Calculations with PBEsol in Quantum ESPRESSO 7.5 gave formation energy and net spin moment per atom for 11 crystals of four elements. The table collects the results. The mean atomic mass is not a calculated result. It follows from the formula.

| crystal | structure | formation energy (eV/atom) | net moment per atom (μB) | mean atomic mass (u) |
|---|---|---|---|---|
| TiAlGa2O6 | R3 | -2.408 | 0.1 | 31.0 |
| TiNi4SiO8 | F-43m | -1.609 | 0.6 | 31.3 |
| Ca2NiMoO6 | Fm-3m | -2.211 | 0.2 | 33.1 |
| NbV2IrO8 | Cmmm | -2.155 | 0.1 | 42.9 |
| La2FeCoO6 | P-1 | -2.455 | 0.5 | 48.9 |
| Hf2TiNbO8 | Cmmm | -3.197 | 0.1 | 52.1 |
| VNiSiGe | Pmn2_1 | -0.234 | 0.2 | 52.6 |
| MnFeCoNi9 | P4mm | -0.055 | 1.2 | 58.2 |
| TlNiAgF4 | I4mm | -1.428 | 0.3 | 63.8 |
| Mn2CoRuGe2 | P-6m2 | -0.147 | 1.0 | 69.2 |
| MnNi5PtRu | Immm | -0.002 | 1.0 | 80.6 |

The table shows a tendency. As the formation energy grows, the net spin moment per atom mostly grows as well. One exception is NbV2IrO8. Its formation energy of -2.155 eV/atom exceeds the -2.455 eV/atom of La2FeCoO6. Its net spin moment per atom, 0.1 μB, is nevertheless smaller than the 0.5 μB of La2FeCoO6. In the table, 3 crystals contain manganese. Their mean net spin moment per atom is 1.1 μB, against 0.3 μB for the rest.